This page collects calculated surface energy, mean nearest-neighbour distance, band gap and ionisation energy for 15 films with (100) faces that contain oxygen. The calculations used PBEsol in Quantum ESPRESSO.

```
crystal	crystal structure	film	surface energy (J/m²)	mean nearest-neighbour distance (Å)	band gap (eV)	ionisation energy (eV)
TiGeO4(100)	Cmmm	9.6 Å	0.764	1.859	1.12	7.483
ZrTiO4(100)	C2/m	6.1 Å	0.520	1.893	3.66	7.640
LaCuSeO(100)	P4/nmm	4.0 Å	0.740	2.329	1.12	4.012
ZrO2(100)	P4_2/nmc	5.4 Å	1.762	2.061	2.59	4.760
RbAuO2(100)	Cmcm	4.7 Å	0.158	2.167	1.60	3.259
KLaTiO4(100)	P4/nmm	5.7 Å	0.952	2.085	2.38	4.294
Li2GeO3(100)	Cmc2_1	9.6 Å	0.593	1.796	3.76	6.228
MgSiO3(100)	C2/m	15.5 Å	1.125	1.774	3.31	6.564
CsNa3O2(100)	C2/m	6.7 Å	0.216	2.384	1.05	2.422
KLaTi2O6(100)	I-42m	5.5 Å	0.832	1.968	3.12	5.149
IrWO4(100)	P-42_1m	9.2 Å	1.311	1.904	0.22	5.351
HfTiO4(100)	C2/m	15.1 Å	1.046	1.941	2.25	5.997
CsCuO(100)	Cmcm	8.9 Å	0.236	2.209	0.74	2.399
SiO2(100)	P4_12_12	7.6 Å	0.490	1.623	5.65	8.008
TaNbO5(100)	Pmn2_1	3.8 Å	0.608	1.845	2.82	6.788
```

Where the band gap is larger, the mean nearest-neighbour distance is usually smaller. RbAuO2(100) and IrWO4(100) go against this tendency. RbAuO2(100) has the larger band gap (1.60 eV against 0.22 eV), but its mean nearest-neighbour distance is larger (2.167 Å against 1.904 Å). The comparison of ZrO2(100) with TiGeO4(100) gives one more exception. Here ZrO2(100) has the larger band gap of the two, at 2.59 eV compared with 1.12 eV. But ZrO2(100) has a larger mean nearest-neighbour distance, at 2.061 Å compared with 1.859 Å for TiGeO4(100). Of all entries, SiO2(100) has the largest band gap, 5.65 eV. IrWO4(100) has the smallest one, 0.22 eV.